## Crystals that contain oxygen: calculated effective electron mass and effective hole mass

The table lists the effective electron mass and effective hole mass of 11 crystals that contain oxygen, calculated with mBJ in VASP. These calculations start from structures relaxed with another method, r2SCAN. The mean atomic mass requires no calculation beyond the formula itself.

| crystal | structure | electron mass (mₑ) | mean atomic mass (u) | hole mass (mₑ) |
|---|---|---|---|---|
| Zn6Te5O | P31m | 0.2 | 87 | 0.363 |
| HfTiPb2O6 | Fm-3m | 1.1 | 74 | 0.552 |
| CaHgSO | P6_3mc | 0.3 | 72 | 0.766 |
| MgZnCdO3 | Cmc2_1 | 0.4 | 42 | 1.378 |
| BaHfGa2O6 | P4/mmm | 0.7 | 55 | 1.408 |
| Ca2ZrTiO6 | Fm-3m | 0.8 | 32 | 1.512 |
| MgHgO2 | R-3m | 0.6 | 64 | 1.661 |
| ScInO3 | R32 | 0.5 | 42 | 1.711 |
| InPO4 | Cmmm | 0.3 | 35 | 1.888 |
| CdSnO3 | Pnma | 0.3 | 56 | 2.229 |
| CaBi2O6 | Pmn2_1 | 1.0 | 62 | 3.457 |

The effective electron mass ranges from 0.2 mₑ for Zn6Te5O to 1.1 mₑ for HfTiPb2O6. Across the table, knowing the effective hole mass of a crystal says little about its effective electron mass.